Crystals of the Cu3Au type: elastic constant C12 and mean nearest-neighbour distance

Calculations with PET-OMat-S in UPET gave the elastic constant C12 and mean nearest-neighbour distance of the 10 crystals of the Cu3Au type listed here.

| crystal | C12 (GPa) | mean nearest-neighbour distance (Å) |
|---|---|---|
| LaIn3 | 32 | 3.39 |
| GdTl3 | 36 | 3.41 |
| Mg3Sc | 38 | 3.19 |
| YSn3 | 49 | 3.34 |
| TiAl3 | 65 | 2.81 |
| Fe3Sb | 71 | 2.68 |
| Pd3Sn | 119 | 2.86 |
| TiPd3 | 126 | 2.77 |
| Ni3Ru | 173 | 2.54 |
| Ta3Cu | 179 | 2.88 |

- The calculated mean nearest-neighbour distance was largest for GdTl3 (3.41 Å) and smallest for Ni3Ru (2.54 Å).
- As a tendency, the mean nearest-neighbour distance was smaller for crystals with a higher elastic constant C12.
- Against this tendency, the mean nearest-neighbour distance of Ta3Cu (2.88 Å) was larger than that of Fe3Sb (2.68 Å), even though its elastic constant C12 was higher (179 GPa against 71 GPa).